**Distance to the site's neighbours and density of states near the Fermi level across point defects in crystals that contain gallium**

The table below lists distance to the site's neighbours and density of states near the Fermi level for 15 point defects in crystals that contain gallium. These are calculated values, obtained with PBEsol using VASP.

| crystal | crystal structure | defect | mean distance to neighbours (Å) | DOS within 0.4 eV of the Fermi level (states/eV per atom) |
|---|---|---|---|---|
| Ga3Sb2As | P3m1 | P-doped, cell of 24 atoms | 2.4081 | 0.05 |
| Ga3AsPN | P3m1 | S-doped, cell of 24 atoms | 2.3941 | 0.09 |
| Ga2CuSiN4 | P-6m2 | Sb-doped, cell of 32 atoms | 2.0585 | 0.10 |
| GaBSb2 | R3m | Si-doped, cell of 28 atoms | 2.2213 | 0.11 |
| AlGaPN | Pmm2 | 25% O | 2.2160 | 0.12 |
| Ga2SbAs | R3m | Te-doped, cell of 28 atoms | 2.7088 | 0.13 |
| GaBAsP | R3m | Si-doped, cell of 28 atoms | 2.2063 | 0.13 |
| Ga2SbP | R3m | 7.14% Cd | 2.6329 | 0.13 |
| SrGa4 | I4/mmm | 5% Cd | 2.6968 | 0.25 |
| GaInAsN | P3m1 | Ge-doped, +2.4% biaxial strain in the (0001) plane, cell of 36 atoms | 2.5355 | 0.27 |
| GaInPt | half-Heusler | Ag-doped, cell of 24 atoms | 2.6921 | 0.40 |
| SrGa2CdPd | Cmme | Mg-doped, cell of 30 atoms | 2.9517 | 0.52 |
| Ta3BeGa | Cmmm | Al-doped, cell of 30 atoms | 2.6600 | 0.52 |
| MgZrGaRu | F-43m | Ti-doped, cell of 32 atoms | 2.6646 | 0.58 |
| Nb3Ga | Pm-3n | Zn-doped, cell of 32 atoms | 2.8643 | 1.25 |

Mg-doped SrGa2CdPd has the largest distance to the site's neighbours, at 2.9517 Å, while Sb-doped Ga2CuSiN4 has the smallest, at 2.0585 Å. If you compare distances to the site's neighbours and densities of states near the Fermi level, the crystals with the larger distances to the site's neighbours mostly also have the higher densities of states near the Fermi level. P-doped Ga3Sb2As goes against this. Its distance to the site's neighbours is larger than that of Si-doped GaBAsP (2.4081 Å against 2.2063 Å), yet its density of states near the Fermi level is lower (0.05 states/eV per atom against 0.13 states/eV per atom). Another exception shows up when Te-doped Ga2SbAs is compared with Al-doped Ta3BeGa. The distance to the site's neighbours of Te-doped Ga2SbAs is larger, 2.7088 Å against 2.6600 Å, yet its density of states near the Fermi level is lower: 0.13 states/eV per atom for Te-doped Ga2SbAs and 0.52 states/eV per atom for Al-doped Ta3BeGa.